I ran PBEsol calculations in Quantum ESPRESSO for 16 crystals that contain boron, and the table below gives the densities of states near the Fermi level that came out of them. I included the mean atomic mass, though it comes from the formula alone and not from the calculations.

| crystal | DOS within 0.2 eV of the Fermi level (states/eV per atom) | mean atomic mass (u) |
|---|---|---|
| AlBC (P-6m2) | 0.183 | 17 |
| AlB2PN2 (Cm) | 0.102 | 18 |
| B3AsN4 (P-43m) | 0.288 | 20 |
| AlBPN (P3m1) | 0.260 | 21 |
| TiB (rock salt) | 0.595 | 29 |
| CrB (Pnma) | 0.824 | 31 |
| BSbN2 (P-4m2) | 0.583 | 40 |
| AlFe3B (Pm-3m) | 0.712 | 41 |
| GaBAsN (Pmm2) | 0.360 | 42 |
| Ni6Si2B (P-62m) | 0.438 | 47 |
| GaBSbP3 (P3m1) | 0.303 | 49 |
| GaBSbN (R3m) | 0.127 | 54 |
| LaRh2B2C (I4/mmm) | 0.367 | 63 |
| MnWMoB2 (Cmmm) | 0.499 | 71 |
| Al2GaBSb4 (P3m1) | 0.053 | 78 |
| GaInBSb3 (P3m1) | 0.122 | 93 |

As far as this table goes, the mean atomic mass shows no clear dependence on the density of states near the Fermi level.